For 11 crystals that contain silicon, we calculated the elastic constant C44 and minimum optical phonon frequency. The calculations used MACE-MPA-0 and were carried out in MACE 0.3.16.

| crystal | structure | C44 (GPa) | min. optical phonon at Γ (cm⁻¹) |
|---|---|---|---|
| FeCoSi4 | R-3m | 42.1 | 91.90 |
| SiGe6O8 | F-43m | 30.4 | −86.11 |
| LuNiPtSi2 | I4mm | 59.5 | 85.18 |
| La2MgSiO6 | R-3 | 89.5 | 45.86 |
| YAlRu3Si | P6_3/mmc | 72.1 | −60.15 |
| NiPd2PtSi4 | P4mm | 69.3 | 70.54 |
| TiCr3Si4 | R3 | 85.6 | 148.92 |
| NbSiC2 | P-4m2 | 36.8 | 167.65 |
| Zr2HfSiO8 | I-42m | 3.7 | 112.89 |
| Mg3Si2GeP6 | P31m | 15.6 | 81.76 |
| Li2ZnSi3 | P3m1 | 34.9 | 124.17 |

NbSiC2 has the highest minimum optical phonon frequency in the table. The lowest belongs to SiGe6O8. Knowing the minimum optical phonon frequency of a crystal here says little about its elastic constant C44.

Some frequencies in the table carry a minus sign. This is the usual way to write an imaginary frequency, and it shows that the structure is not stable as given. Calculations like these cannot tell whether every one of these crystals can actually be made. Some of them exist only on paper.